The following 8 crystals of space group Amm2 were calculated with r2SCAN in VASP, and the table reports their volume per atom, density and formation energy. The mean atomic mass column follows from the formula of each crystal and is included for reference. Calculations of this type leave open whether all of these crystals can be made, and a number of them exist only on paper.

| crystal | mean atomic mass (u) | volume per atom (Å³) | density (g/cm³) | formation energy (eV/atom) |
|---|---|---|---|---|
| Ti3Nb2VN6 | 38.7 | 9.8 | 6.586 | −1.5694 |
| YScAlN3 | 33.8 | 12.1 | 4.658 | −1.6082 |
| Ni5PdGe3 | 68.6 | 12.4 | 9.220 | −0.2747 |
| Ta3Nb3Ga4 | 110.0 | 16.6 | 11.017 | −0.3862 |
| Ta3Nb4W2Mo | 137.8 | 17.3 | 13.251 | −0.0460 |
| Ga4Sb3As | 89.9 | 27.3 | 5.462 | −0.2585 |
| La2AlSi | 83.2 | 27.5 | 5.033 | −0.6457 |
| Sr4Bi2PN | 101.7 | 31.0 | 5.451 | −0.8383 |

There is a general tendency for the density to increase along with the formation energy, with some departures from it. One departure concerns Ga4Sb3As and Ta3Nb3Ga4. The formation energy is −0.2585 eV/atom for Ga4Sb3As and −0.3862 eV/atom for Ta3Nb3Ga4, while the density is 5.462 g/cm³ and 11.017 g/cm³ respectively, so the density of Ga4Sb3As is lower despite the higher formation energy.